Calculated transverse speed of sound, Fermi velocity, Poisson's ratio and longitudinal speed of sound for elemental crystals

The following table gives the transverse speed of sound, Fermi velocity, Poisson's ratio and longitudinal speed of sound for 6 elemental crystals. These values come from vdW-DF-C09 calculations carried out in SIESTA 5.4.2.

```
crystal  structure  transverse speed of sound (km/s)  mean Fermi velocity (×10⁵ m/s)  Poisson's ratio  longitudinal speed of sound (km/s)
Fe             bcc                               3.4                             4.1            0.238                                5.72
Rh             fcc                               3.7                             6.1            0.257                                6.43
Pd             fcc                               2.1                             2.9            0.381                                4.78
Mo             bcc                               3.6                             8.0            0.300                                6.67
Co             fcc                               3.5                             3.7            0.301                                6.62
Ir             fcc                               3.2                             7.9            0.242                                5.45
```

The longitudinal speed of sound mostly increases together with the transverse speed of sound. Rh departs from this trend. Its transverse speed of sound is higher than that of Mo (3.7 km/s against 3.6 km/s), yet its longitudinal speed of sound is lower (6.43 km/s against 6.67 km/s). Of the crystals in the table, Rh has the highest transverse speed of sound (3.7 km/s) and Pd the lowest transverse speed of sound (2.1 km/s).